The following 13 crystals that contain copper are listed with their degree of spin polarisation near the Fermi level and maximum atomic spin moment, as calculated in VASP with PBE.

| crystal | structure | degree of spin polarisation (%) | max. spin moment of an atom (μB) |
|---|---|---|---|
| ZrCuN2 | R-3m | 39 | 0.30 |
| Co4CuRu | C2/m | 35 | 1.54 |
| AlCoCu2 | Cmmm | 45 | 1.42 |
| MgCdCu2O4 | Pm | 68 | 0.62 |
| MgCd2CuO4 | P3m1 | 56 | 0.37 |
| TiCoCuRu | P4mm | 54 | 1.10 |
| Co3Cu2Pt2 | I4/mmm | 59 | 1.83 |
| CoCuRu2 | P-6m2 | 15 | 1.23 |
| CoCu3Ag | Imm2 | 65 | 1.62 |
| Co3CuTe4 | P2/m | 24 | 0.66 |
| BeCu3O4 | Cm | 8 | 0.50 |
| Co3Cu5Ru2 | P-6m2 | 16 | 1.39 |
| Be3CuO4 | Amm2 | 78 | 0.57 |

Degree of spin polarisation near the Fermi level and maximum atomic spin moment show no clear relation in this table. Crystals that contain cobalt (8 of them) average 1.35 μB in maximum atomic spin moment. The remaining crystals average 0.47 μB. Of the crystals listed, Co3Cu2Pt2 has the largest maximum atomic spin moment and ZrCuN2 the smallest.